Electron mean free path at 300 K, c-axis product of resistivity and mean free path and Fermi velocity across crystals that contain niobium

Here are 14 crystals that contain niobium, each with its electron mean free path at 300 K, c-axis product of resistivity and mean free path and Fermi velocity. The numbers come from calculations with r2SCAN, run in the unnamed code.

```json
[
  {"crystal": "NbNi2Rh", "structure": "P4/mmm", "electron mean free path at 300 K (nm)": 54.1, "c-axis product of resistivity and mean free path (×10⁻¹⁶ Ω m²)": 37.2, "mean Fermi velocity (×10⁵ m/s)": 2.5},
  {"crystal": "TiNbAlW", "structure": "P4mm", "electron mean free path at 300 K (nm)": 5.1, "c-axis product of resistivity and mean free path (×10⁻¹⁶ Ω m²)": 30.2, "mean Fermi velocity (×10⁵ m/s)": 2.8},
  {"crystal": "NbVN2", "structure": "P3m1", "electron mean free path at 300 K (nm)": 2.3, "c-axis product of resistivity and mean free path (×10⁻¹⁶ Ω m²)": 16.4, "mean Fermi velocity (×10⁵ m/s)": 2.8},
  {"crystal": "NbPtRh2", "structure": "P4/mmm", "electron mean free path at 300 K (nm)": 8.1, "c-axis product of resistivity and mean free path (×10⁻¹⁶ Ω m²)": 11.0, "mean Fermi velocity (×10⁵ m/s)": 3.8},
  {"crystal": "ZrNbN", "structure": "P3m1", "electron mean free path at 300 K (nm)": 9.6, "c-axis product of resistivity and mean free path (×10⁻¹⁶ Ω m²)": 21.5, "mean Fermi velocity (×10⁵ m/s)": 4.1},
  {"crystal": "NbNi3", "structure": "I4/mmm", "electron mean free path at 300 K (nm)": 12.9, "c-axis product of resistivity and mean free path (×10⁻¹⁶ Ω m²)": 17.9, "mean Fermi velocity (×10⁵ m/s)": 4.2},
  {"crystal": "HfNbGe2", "structure": "P4/mmm", "electron mean free path at 300 K (nm)": 2.8, "c-axis product of resistivity and mean free path (×10⁻¹⁶ Ω m²)": 11.4, "mean Fermi velocity (×10⁵ m/s)": 4.5},
  {"crystal": "NbPtRu2", "structure": "P4/mmm", "electron mean free path at 300 K (nm)": 9.6, "c-axis product of resistivity and mean free path (×10⁻¹⁶ Ω m²)": 9.7, "mean Fermi velocity (×10⁵ m/s)": 4.8},
  {"crystal": "Nb2W", "structure": "I4/mmm", "electron mean free path at 300 K (nm)": 6.0, "c-axis product of resistivity and mean free path (×10⁻¹⁶ Ω m²)": 7.7, "mean Fermi velocity (×10⁵ m/s)": 5.4},
  {"crystal": "NbMoN", "structure": "P3m1", "electron mean free path at 300 K (nm)": 1.8, "c-axis product of resistivity and mean free path (×10⁻¹⁶ Ω m²)": 6.0, "mean Fermi velocity (×10⁵ m/s)": 5.7},
  {"crystal": "NbS", "structure": "WC type", "electron mean free path at 300 K (nm)": 4.6, "c-axis product of resistivity and mean free path (×10⁻¹⁶ Ω m²)": 6.2, "mean Fermi velocity (×10⁵ m/s)": 5.7},
  {"crystal": "NbWMo2", "structure": "P4/mmm", "electron mean free path at 300 K (nm)": 20.5, "c-axis product of resistivity and mean free path (×10⁻¹⁶ Ω m²)": 8.2, "mean Fermi velocity (×10⁵ m/s)": 7.5},
  {"crystal": "TaNbC2", "structure": "R-3m", "electron mean free path at 300 K (nm)": 3.4, "c-axis product of resistivity and mean free path (×10⁻¹⁶ Ω m²)": 9.3, "mean Fermi velocity (×10⁵ m/s)": 7.7},
  {"crystal": "NbW2", "structure": "I4/mmm", "electron mean free path at 300 K (nm)": 28.0, "c-axis product of resistivity and mean free path (×10⁻¹⁶ Ω m²)": 11.2, "mean Fermi velocity (×10⁵ m/s)": 8.4}
]
```

The c-axis product of resistivity and mean free path spans a range from 6.0 ×10⁻¹⁶ Ω m² for NbMoN to 37.2 ×10⁻¹⁶ Ω m² for NbNi2Rh. As a rule, the Fermi velocity is lower where the c-axis product of resistivity and mean free path is larger. Compare NbW2 with Nb2W. The c-axis product of resistivity and mean free path is 11.2 ×10⁻¹⁶ Ω m² for NbW2 and 7.7 ×10⁻¹⁶ Ω m² for Nb2W. The Fermi velocity is 8.4 ×10⁵ m/s for NbW2 and 5.4 ×10⁵ m/s for Nb2W. So NbW2 has the larger c-axis product of resistivity and mean free path but the higher Fermi velocity. TaNbC2 and NbMoN also go against the trend. TaNbC2 has the larger c-axis product of resistivity and mean free path, at 9.3 ×10⁻¹⁶ Ω m² against 6.0 ×10⁻¹⁶ Ω m². Yet its Fermi velocity of 7.7 ×10⁵ m/s is higher than the 5.7 ×10⁵ m/s of NbMoN.